Substitution energy, change in volume per atom and distance to the site's neighbours for a set of point defects in crystals that contain ruthenium

This table gives the substitution energy, change in volume per atom and distance to the site's neighbours of 9 point defects in crystals that contain ruthenium, as obtained from PBEsol calculations carried out in the unnamed plane-wave code.

\begin{tabular}{lrrrrr}
\hline
crystal & crystal structure & defect & substitution energy (eV) & change in volume (\%) & mean distance to neighbours (Å) \\
\hline
CaRuO3 & P6\_322 & Na-doped, cell of 30 atoms & 3.23 & 0.4 & 2.403 \\
BaRuO3 & R-3m & S-doped, cell of 30 atoms & 2.27 & 2.9 & 2.299 \\
Al3Rh2Ru & P4/mmm & Zn-doped, cell of 24 atoms & 1.32 & 0.0 & 2.581 \\
RuWSi & P-62m & As-doped, cell of 27 atoms & 1.04 & 0.6 & 2.344 \\
TiNbAl2Ru4 & R-3m & Sn-doped, cell of 32 atoms & 0.72 & 1.3 & 2.688 \\
CoRu & P4/mmm & Cu-doped, cell of 32 atoms & 0.14 & -0.5 & 2.559 \\
V15Ru & Pm-3m & Cr-doped, cell of 32 atoms & -0.06 & -0.5 & 2.525 \\
Ru & hcp & Ir-doped, cell of 36 atoms & -0.23 & 0.1 & 2.670 \\
Ba4LaRu3O12 & C2/m & Fe-doped, cell of 40 atoms & -0.83 & -0.6 & 1.907 \\
\hline
\end{tabular}

Of all entries, Na-doped CaRuO3 shows the highest substitution energy, at 3.23 eV, while Fe-doped Ba4LaRu3O12 shows the lowest substitution energy, at −0.83 eV. In most cases, a larger change in volume per atom goes together with a higher substitution energy. Sn-doped TiNbAl2Ru4 is an exception to this trend: its change in volume per atom is larger than that of Na-doped CaRuO3 (1.3 % against 0.4 %), yet its substitution energy is lower (0.72 eV against 3.23 eV).

We consider neutral defects only, and their energies are for atoms exchanged with the pure elements.